For each of 10 crystals that contain tin, the mean nearest-neighbour distance and bulk modulus given in the table were obtained from SevenNet-l3i5+D3(BJ) calculations carried out with SevenNet 0.13.0.

```
crystal	mean nearest-neighbour distance (Å)	bulk modulus (GPa)
HfSi2SnO8 (I-4m2)	1.7147	212
Ge3Sn3N8 (Imm2)	2.0094	190
Si4GeSnN8 (Pm)	1.7639	168
ZrHfSn2O8 (C222)	2.0626	166
TiSnPb2O6 (P4/mmm)	2.1430	160
Sn3N4 (P6_3/m)	2.0440	108
WSnS4 (P-6m2)	2.5034	58
BaSr3Sn4O8 (P1)	2.2208	47
Na2SnO2 (P2_12_12_1)	2.1585	35
Cs2SnI4Br2 (I4/mmm)	3.0640	12
```

Among the crystals in the table, HfSi2SnO8 has the highest bulk modulus, at 212 GPa, and Cs2SnI4Br2 has the lowest bulk modulus, at 12 GPa. In the majority of cases, the crystals of higher bulk modulus are those of smaller mean nearest-neighbour distance. An exception is WSnS4. Its bulk modulus (58 GPa) is higher than that of Na2SnO2 (35 GPa), yet its mean nearest-neighbour distance, 2.5034 Å, is larger than the 2.1585 Å of Na2SnO2.